The following table contains calculated values: the density, mean nearest-neighbour distance, Fermi velocity and density of states near the Fermi level of 10 crystals that contain aluminium, obtained with TPSS in VASP.

| crystal | structure | density (g/cm³) | mean nearest-neighbour distance (Å) | mean Fermi velocity (×10⁵ m/s) | DOS within 0.2 eV of the Fermi level (states/eV per atom) |
|---|---|---|---|---|---|
| AlSb | R-3m | 5.482 | 3.104 | 13.42 | 0.5 |
| AlAg | CsCl type | 6.777 | 2.779 | 8.09 | 0.4 |
| LiAl | Fd-3m | 1.791 | 2.734 | 5.54 | 0.2 |
| TiAlPtW | P4mm | 12.376 | 2.689 | 3.46 | 0.8 |
| AlNiCu2 | R-3m | 7.321 | 2.519 | 4.43 | 0.6 |
| AlGaNi2 | Heusler | 7.484 | 2.489 | 7.24 | 0.4 |
| AlNi | CsCl type | 6.019 | 2.485 | 7.06 | 0.4 |
| MnAlNi2 | Heusler | 7.003 | 2.485 | 4.34 | 0.7 |
| AlGaCo2 | Heusler | 7.790 | 2.458 | 2.77 | 0.6 |
| HfAlC2 | P4/mmm | 8.287 | 2.237 | 4.38 | 0.6 |

A tendency can be seen in the table: a higher density of states near the Fermi level mostly comes with a higher density. Compare AlSb with AlAg. The density of states near the Fermi level is higher for AlSb (0.5 states/eV per atom, against 0.4 states/eV per atom), while the density of AlSb is lower (5.482 g/cm³, against 6.777 g/cm³). Of the crystals listed, TiAlPtW has the highest density, 12.376 g/cm³, and LiAl the lowest, 1.791 g/cm³.